**A table of crystals with the rock-salt structure and their lattice parameter a, formation energy and density**

This table covers 11 crystals with the rock-salt structure. Its columns show the lattice parameter a, formation energy and density. Each value is the result of a calculation with PET-MAD-S 1.6+D3(BJ), done in UPET 0.3.1.

```
crystal   a (Å)  formation energy (eV/atom)  density (g/cm³)
BaS      6.3877                       -2.55            4.317
LiI      5.9170                       -1.59            4.292
MgTe     5.9048                       -1.02            4.901
NaBr     5.8901                       -1.98            3.345
NaCl     5.5511                       -2.18            2.269
AgCl     5.5089                       -0.66            5.694
KF       5.2875                       -3.02            2.610
ZnS      5.0302                       -0.78            5.085
NaF      4.5651                       -3.02            2.932
ScN      4.4594                       -2.32            4.416
GaN      4.2053                       -0.29            7.478
```

GaN has the highest density in the table, at 7.478 g/cm³. NaCl has the lowest, at 2.269 g/cm³. There is a clear trend. A higher density tends to come with a higher formation energy. A few crystals may break it. The tendency does not hold for BaS and NaBr. With 4.317 g/cm³ against 3.345 g/cm³, BaS has the higher density, but with -2.55 eV/atom against -1.98 eV/atom, its formation energy is lower. Likewise, compare NaF with NaCl. The density is 2.932 g/cm³ for NaF and 2.269 g/cm³ for NaCl. The formation energy is -3.02 eV/atom for NaF and -2.18 eV/atom for NaCl. Here the crystal with the higher density has the formation energy that is lower.